The table lists the bulk modulus and lattice parameter a of 10 crystals with the rock-salt structure, calculated with LDA in SIESTA.

```
crystal,bulk modulus (GPa),a (Å)
InSe,61.33,5.8076
CuO,235.56,4.1310
YSb,72.13,6.0659
YAs,89.70,5.7077
CdSe,80.33,5.5994
SnBi,57.54,6.2309
SnSb,63.02,6.0755
SnS,65.81,5.7190
NbS,193.66,4.9732
SnAs,74.46,5.7133
```

A higher bulk modulus tends to go with a smaller lattice parameter a. YSb goes against this: its bulk modulus is higher than that of InSe (72.13 GPa against 61.33 GPa), yet its lattice parameter a is larger (6.0659 Å against 5.8076 Å).